The following 7 point defects in crystals that contain cadmium were calculated with WC in GPAW 26.7.0. The table gives their maximum gap near the Fermi level and maximum atomic spin moment. All structures had previously been relaxed with r2SCAN.

```
crystal	crystal structure	defect	max. gap near the Fermi level (eV)	max. spin moment of an atom (μB)
Al2CdS4	I-4	Ge-doped, cell of 35 atoms	1.7	0.1
RbCdF3	cubic perovskite	Ag-doped, cell of 35 atoms	2.1	0.5
CdSiAs2	I-42d	Ge-doped, cell of 32 atoms	0.3	0.1
CdTe	zinc blende	Fe-doped, cell of 32 atoms	0.5	3.1
CdCl2	–	Cl vacancy, sheet, cell of 35 atoms	2.6	0.1
Mg2ZnCdS2O2	Pm	25% N	0.5	0.2
Mg3Zn2CdO6	P3m1	Mg vacancy (site 2 of 3), cell of 35 atoms	0.9	0.3
```

Knowing the maximum gap near the Fermi level of a crystal here says little about its maximum atomic spin moment.